For 10 crystals that contain iron, we calculated the net spin moments per atom with PBEsol, using VASP. The results are collected in the table that follows. Before these calculations, each structure was relaxed with another method, PBE. One column is different in kind: the mean atomic mass is simply worked out from the formula of each crystal.

| crystal | structure | net moment per atom (μB) | mean atomic mass (u) |
|---|---|---|---|
| Na2FeCoF6 | C2/m | 0.700 | 27.47 |
| SrFeC2N | P4/mmm | 0.163 | 36.30 |
| SrFeNO2 | P4/mmm | 0.429 | 37.89 |
| CrFeCo2P2 | P-62m | 0.559 | 47.94 |
| TaFeO4 | I-4m2 | 0.000 | 50.13 |
| HfFe6Si6 | P6/mmm | 0.549 | 52.47 |
| Fe5CoSe6 | P-3m1 | 1.062 | 67.67 |
| Fe2CoAg | Pmmm | 1.755 | 69.62 |
| Fe3Ni2Pt | C2/m | 1.617 | 80.00 |
| MnFe2Ni7Pt2 | Pmm2 | 1.218 | 80.64 |

- The largest net spin moment per atom belongs to Fe2CoAg (1.755 μB), while TaFeO4 has the smallest (0.000 μB).
- There is a general tendency in the table for a larger net spin moment per atom to go along with a higher mean atomic mass.
- Compare Na2FeCoF6 and TaFeO4: the net spin moment per atom is larger for Na2FeCoF6 (0.700 μB, against 0.000 μB), while the mean atomic mass is lower (27.47 u, against 50.13 u).
- Another case of this kind involves Fe2CoAg and MnFe2Ni7Pt2. With a larger net spin moment per atom of 1.755 μB against 1.218 μB for MnFe2Ni7Pt2, Fe2CoAg might be expected to follow the tendency, yet its mean atomic mass of 69.62 u is lower than the 80.64 u found for MnFe2Ni7Pt2.